Using SIESTA at the PBE+U level, we computed the band gaps of 6 crystals with the cubic perovskite structure that contain oxygen. The table collects these results. Each crystal structure was first relaxed with PBE, and the calculations started from these geometries. Mind that the mean atomic mass was not calculated in the same sense as the other columns: it is fixed by the chemical formula.

| crystal | mean atomic mass (u) | band gap (eV) |
|---|---|---|
| SrTiO3 | 36.7 | 2.11 |
| CaTiO3 | 27.2 | 2.17 |
| BaTiO3 | 46.6 | 1.98 |
| PbTiO3 | 60.6 | 1.97 |
| SrZrO3 | 45.4 | 3.22 |
| MgTiO3 | 24.0 | 1.59 |

Of the crystals in the table, SrZrO3 has the largest band gap, 3.22 eV, and MgTiO3 has the smallest, 1.59 eV. We looked for a link between the mean atomic mass and the band gap in this table and found none that is clear. Do not expect a monotonic trend everywhere: in MgTiO3 1.59 eV, CaTiO3 2.17 eV, SrTiO3 2.11 eV, BaTiO3 1.98 eV, the band gap changes direction along the group.